Crystals that contain silicon compared by degree of spin polarisation near the Fermi level, density of states near the Fermi level and net spin moment per atom

This table covers 12 crystals that contain silicon. Its columns hold the degree of spin polarisation near the Fermi level, density of states near the Fermi level and net spin moment per atom, which we obtain from PBEsol calculations in Quantum ESPRESSO. The structures come from an earlier relaxation with PBE. The formula gives the mean atomic mass directly, independent of the calculations.

```
crystal        structure  mean atomic mass (u)  degree of spin polarisation (%)  DOS within 0.2 eV of the Fermi level (states/eV per atom)  net moment per atom (μB)
VPtSi       half-Heusler                 91.37                            99.00                                                      0.820                      0.33
MnAuSi      half-Heusler                 93.33                            92.03                                                      0.212                      1.33
Co3RuSi3Ge            R3                 54.34                            44.16                                                      0.614                      0.11
VNiSi       half-Heusler                 45.91                            84.97                                                      1.345                      0.31
Hf3MoSi4              Pm                 92.97                             8.55                                                      0.515                      0.06
LaMn2Si2          I4/mmm                 60.99                            15.14                                                      0.625                      0.72
V2NiPt3Si2            Pm                100.25                             6.68                                                      0.789                      0.06
CoCu2SiTe4         I-42m                 90.56                            46.91                                                      0.617                      0.31
CoCu2SiS4          I-42m                 42.79                            76.16                                                      0.395                      0.37
HfCoNiSi2          I-4m2                 70.46                             3.56                                                      0.712                      0.09
Ru4SiGe            P-6m2                 84.17                            22.94                                                      1.406                      0.19
VSi          zinc blende                 39.51                            40.86                                                      1.355                      0.28
```

Crystals with a higher degree of spin polarisation near the Fermi level mostly have a larger net spin moment per atom as well. Compare VNiSi and LaMn2Si2. The degree of spin polarisation near the Fermi level of VNiSi is higher, 84.97 % against 15.14 %, but its net spin moment per atom is smaller: 0.31 μB against 0.72 μB. The degree of spin polarisation near the Fermi level ranges from 3.56 % for HfCoNiSi2 to 99.00 % for VPtSi.